## A computational survey of maximum atomic spin moment and band gap in crystals that contain manganese

We report the maximum atomic spin moment and band gap of 11 crystals that contain manganese, calculated at the r2SCAN+rVV10 level with the unnamed plane-wave code. All structures had been optimised with rVV10 before the present calculations. The synthesisability of all these crystals cannot be assessed from such calculations, and certain of them are known only as hypothetical structures.

```
crystal,structure,max. spin moment of an atom (μB),band gap (eV)
MnCl3,R3,4.345,0.2
MnSbS3,R-3,3.022,0.3
MnPSe3,C2/m,4.428,0.3
MnFeH4O4,P2/m,4.275,0.5
MnCl2,CdI2 type,4.475,2.9
MnCl2,R-3m,4.459,3.1
MnFePBr,Pmm2,3.156,0.0
MnNiBr2Cl2,C2/m,4.445,1.2
MnZnCl4,C2/m,4.458,2.9
MnFeP2Te6,R3,3.760,0.0
Mn2SbPSe6,R3,4.050,0.0
```

Among the 5 crystals that contain chlorine, the mean band gap is 2.1 eV. The remaining crystals have a mean of 0.2 eV. In broad terms, the maximum atomic spin moment tends to be larger where the band gap is larger. One exception is MnSbS3 relative to Mn2SbPSe6. The band gap is 0.3 eV for MnSbS3 and 0.0 eV for Mn2SbPSe6, but the maximum atomic spin moment of MnSbS3, 3.022 μB, is smaller than the 4.050 μB of Mn2SbPSe6.